# Calculated ionisation energy, electron affinity and minimum direct gap for films that contain sodium

The table lists the ionisation energy, electron affinity and minimum direct gap of 17 films that contain sodium, calculated with r2SCAN in VASP. The geometries used here come from earlier relaxations with PBEsol.

```json
[
  {"crystal": "NaMgF3(100)", "crystal structure": "Pnma", "film": "11.0 Å", "ionisation energy (eV)": 8.5, "electron affinity (eV)": 1.72, "minimum direct gap (eV)": 6.814},
  {"crystal": "NaF(110)", "crystal structure": "rock salt", "film": "16.4 Å", "ionisation energy (eV)": 6.6, "electron affinity (eV)": 0.78, "minimum direct gap (eV)": 5.823},
  {"crystal": "Na5Br2Cl3(100)", "crystal structure": "C2/m", "film": "9.1 Å", "ionisation energy (eV)": 6.7, "electron affinity (eV)": 1.50, "minimum direct gap (eV)": 5.205},
  {"crystal": "NaBr(110)", "crystal structure": "rock salt", "film": "12.5 Å", "ionisation energy (eV)": 6.3, "electron affinity (eV)": 1.78, "minimum direct gap (eV)": 4.480},
  {"crystal": "KNaI2(11-20)", "crystal structure": "R-3m", "film": "9.4 Å", "ionisation energy (eV)": 5.8, "electron affinity (eV)": 1.62, "minimum direct gap (eV)": 4.176},
  {"crystal": "NaYSO(11-20)", "crystal structure": "P3m1", "film": "8.5 Å", "ionisation energy (eV)": 5.0, "electron affinity (eV)": 1.68, "minimum direct gap (eV)": 3.515},
  {"crystal": "NaAgCl2(110)", "crystal structure": "P4/mmm", "film": "11.0 Å", "ionisation energy (eV)": 5.2, "electron affinity (eV)": 3.19, "minimum direct gap (eV)": 3.182},
  {"crystal": "NaBiS2(11-20)", "crystal structure": "R-3m", "film": "4.0 Å", "ionisation energy (eV)": 5.1, "electron affinity (eV)": 2.39, "minimum direct gap (eV)": 2.885},
  {"crystal": "Na2S(001)", "crystal structure": "Pnma", "film": "16.6 Å", "ionisation energy (eV)": 4.1, "electron affinity (eV)": 1.59, "minimum direct gap (eV)": 2.490},
  {"crystal": "NaLi9O5(311)", "crystal structure": "–", "film": "14 Å, Na at the surface", "ionisation energy (eV)": 2.9, "electron affinity (eV)": 1.09, "minimum direct gap (eV)": 1.901},
  {"crystal": "Na2Mg2SbAs(110)", "crystal structure": "Pmma", "film": "9.0 Å", "ionisation energy (eV)": 4.2, "electron affinity (eV)": 2.84, "minimum direct gap (eV)": 1.353},
  {"crystal": "NaGaTe2(101)", "crystal structure": "I4/mcm", "film": "15.5 Å", "ionisation energy (eV)": 5.1, "electron affinity (eV)": 4.19, "minimum direct gap (eV)": 1.072},
  {"crystal": "Na3Sb(0001)", "crystal structure": "P6_3/mmc", "film": "9.5 Å", "ionisation energy (eV)": 2.9, "electron affinity (eV)": 1.84, "minimum direct gap (eV)": 1.070},
  {"crystal": "Na3P(0001)", "crystal structure": "P6_3/mmc", "film": "8.8 Å", "ionisation energy (eV)": 2.7, "electron affinity (eV)": 1.78, "minimum direct gap (eV)": 0.912},
  {"crystal": "NaAlSi(100)", "crystal structure": "P4/nmm", "film": "4.1 Å", "ionisation energy (eV)": 3.3, "electron affinity (eV)": 2.66, "minimum direct gap (eV)": 0.603},
  {"crystal": "NaCuSe(100)", "crystal structure": "P4/nmm", "film": "10.1 Å", "ionisation energy (eV)": 3.5, "electron affinity (eV)": 3.04, "minimum direct gap (eV)": 0.498},
  {"crystal": "NaCoO2(11-20)", "crystal structure": "R-3m", "film": "8.7 Å", "ionisation energy (eV)": 3.6, "electron affinity (eV)": 3.13, "minimum direct gap (eV)": 0.456}
]
```

The minimum direct gap ranges from 0.456 eV for NaCoO2(11-20) to 6.814 eV for NaMgF3(100). The ionisation energy and the minimum direct gap tend to rise together: a higher ionisation energy usually comes with a larger minimum direct gap. NaCoO2(11-20) and NaLi9O5(311) run counter to this tendency. The ionisation energy of NaCoO2(11-20) (3.6 eV) exceeds that of NaLi9O5(311) (2.9 eV), whereas the minimum direct gap of NaCoO2(11-20) (0.456 eV) is smaller than that of NaLi9O5(311) (1.901 eV).